The table collects calculated change in volume per atom and distance to the site's neighbours for 13 point defects in crystals that contain ruthenium. The method was PET-MAD-S 1.6, and the program UPET.

```
crystal     crystal structure                      defect  change in volume (%)  mean distance to neighbours (Å)
Ti4AlRu5               P4/mmm                      25% Hf                   3.5                             2.90
IrRuO4                   Cmmm  Sb-doped, cell of 24 atoms                   1.7                             1.99
RuWO5                    Amm2                       10% F                   1.5                             2.14
Ti2TaNbRu4             P4/mmm                    12.5% Hf                   1.0                             2.76
Rh2Ru5                   C2/m  Au-doped, cell of 35 atoms                   0.8                             2.74
ZrRu                CsCl type  Cu-doped, cell of 32 atoms                   0.4                             2.83
NbAlRu2               Heusler  Ge-doped, cell of 32 atoms                   0.1                             2.67
Ru2SiGe                P4/mmm  Ga-doped, cell of 32 atoms                  -0.1                             2.61
TiNbAl2Ru4               R-3m  Mo-doped, cell of 32 atoms                  -0.3                             2.62
Al2Ru                    Fddd                    6.25% Si                  -0.5                             2.61
MgRuSn4                I4/mcm  Zn-doped, cell of 24 atoms                  -0.8                             2.93
Al2NiRu                P4/mmm  Co-doped, cell of 32 atoms                  -1.0                             2.68
NbRu3              Cu3Au type                    16.7% Co                  -2.8                             2.71
```

The largest change in volume per atom in the table belongs to Ti4AlRu5 with 25% Hf, at 3.5 %, and the smallest to NbRu3 with 16.7% Co, at -2.8 %. Knowing the distance to the site's neighbours of a crystal in this table tells us little about its change in volume per atom. Although Au-doped Rh2Ru5 and NbRu3 with 16.7% Co are almost alike in distance to the site's neighbours (2.74 Å against 2.71 Å), they are clearly apart in change in volume per atom, with 0.8 % and -2.8 %. Dividing the table into the 3 crystals that contain titanium and those that do not gives mean change in volume per atom values of 1.4 % and -0.1 % respectively.